Table: density and lattice parameter a of crystals of space group Pn-3m

The table lists density and lattice parameter a for 9 crystals of space group Pn-3m, calculated with r2SCAN in VASP 6.6.1. Only the mean atomic mass is not computed here. It is derived from the formula.

| crystal | mean atomic mass (u) | density (g/cm³) | a (Å) |
|---|---|---|---|
| CdO2 | 48.14 | 4.59 | 4.71 |
| WS2 | 82.65 | 6.08 | 5.14 |
| SiO2 | 20.03 | 3.71 | 3.77 |
| Ag2O | 77.25 | 7.17 | 4.75 |
| MnPt2 | 148.37 | 11.19 | 5.09 |
| NiPt2 | 149.62 | 11.37 | 5.08 |
| Al2Ru | 51.68 | 3.40 | 5.33 |
| TaSi2 | 79.04 | 4.42 | 5.63 |
| Zr2O | 66.15 | 5.79 | 4.85 |

The density is highest for NiPt2 and lowest for Al2Ru, at 11.37 g/cm³ and 3.40 g/cm³. Crystals with a higher density mostly have a higher mean atomic mass. Zr2O and TaSi2 run against this: Zr2O has the higher density (5.79 g/cm³ against 4.42 g/cm³), yet its mean atomic mass is lower, 66.15 u against 79.04 u. Although the atoms of TaSi2 are heavier than those of Zr2O, each takes up 29.7 Å³ against 19.0 Å³. Since density is mean atomic mass divided by volume per atom, that is the full reason TaSi2 is less dense.